The table below lists the volume per atom and density of 19 crystals of space group F-43m, as calculated with PBE in VASP 6.6.1. The column of mean atomic masses is derived from the formulas and not from the calculations.

```
crystal   volume per atom (Å³)  density (g/cm³)  mean atomic mass (u)
LaCuIr4                  17.80             15.1                 161.9
DyW2                     22.23             13.2                 176.7
Ta2Sn                    23.47             11.3                 160.2
PtIrSi4                  14.23              9.7                  83.3
Mo2H5                     7.05              6.6                  28.1
PtSeS4                   17.82              6.2                  67.0
NaSrYWO6                 14.27              5.6                  47.9
MgSn4N                   25.86              5.5                  85.5
ScTeI4                   35.06              5.4                 113.4
GaBiP4                   21.77              5.1                  67.1
ZnBe4Te                  12.85              4.9                  38.2
Sc4InSb                  24.12              4.8                  69.4
AlAs4                    23.61              4.6                  65.3
Ga5N                     23.65              4.2                  60.4
Ba2TiO4                  22.16              4.1                  55.2
B5N                       6.47              2.9                  11.3
Al5N                     16.25              2.5                  24.8
Si15Ge                   20.63              2.5                  30.9
NaB2                     10.29              2.4                  14.9
```

A general tendency may be observed here: the higher the density, the higher, as a rule, the mean atomic mass. The tendency does not hold in every case. Compare Mo2H5 and Sc4InSb: the former has the higher density (6.6 g/cm³ against 4.8 g/cm³), but its mean atomic mass is lower (28.1 u against 69.4 u).

Although the atoms of Sc4InSb are heavier than those of Mo2H5, Sc4InSb has the lower density. This follows from the volume per atom, which is 24.12 Å³ for Sc4InSb and only 7.05 Å³ for Mo2H5. The larger volume more than offsets the greater mass. The series B5N 2.9 g/cm³, Al5N 2.5 g/cm³, Ga5N 4.2 g/cm³ differs only in one element, taken from successive rows of the same group. Along it, the density does not vary monotonically.